Properties of crystals of three elements: longitudinal speed of sound, bulk modulus, elastic constant C11 and formation energy

This table collects calculated longitudinal speed of sound, bulk modulus, elastic constant C11 and formation energy for 9 crystals of three elements. All values come from PET-OMat-S calculations carried out in UPET.

```
crystal,longitudinal speed of sound (km/s),bulk modulus (GPa),C11 (GPa),formation energy (eV/atom)
Zr3Hf2N5 (I4/mmm),6.5,243.5,408.7,-1.8129
Ni2PdPt (P4mm),4.7,198.8,307.0,-0.0235
Ta2Al5Rh (P4/mmm),5.4,141.3,207.2,-0.2718
MnFeCo2 (I-4m2),5.5,127.2,201.6,0.0355
TiSiS4 (I4_1/amd),6.8,79.5,117.1,-0.7585
NaCuS (P4/nmm),4.7,49.8,96.8,-0.6303
SnPb4Se5 (I4/mmm),3.1,42.9,71.7,-0.5393
Eu2AlHg (Heusler),2.8,34.2,49.2,-0.3916
LuTlTe2 (R-3m),2.7,31.2,56.4,-1.0157
```

The elastic constant C11 is highest for Zr3Hf2N5 and lowest for Eu2AlHg, the two values being 408.7 GPa and 49.2 GPa. A higher elastic constant C11 generally goes with a higher bulk modulus in this table, with some exceptions. The tendency does not hold for LuTlTe2 and Eu2AlHg. With an elastic constant C11 of 56.4 GPa, LuTlTe2 exceeds Eu2AlHg (49.2 GPa), while its bulk modulus of 31.2 GPa is lower than the 34.2 GPa of Eu2AlHg.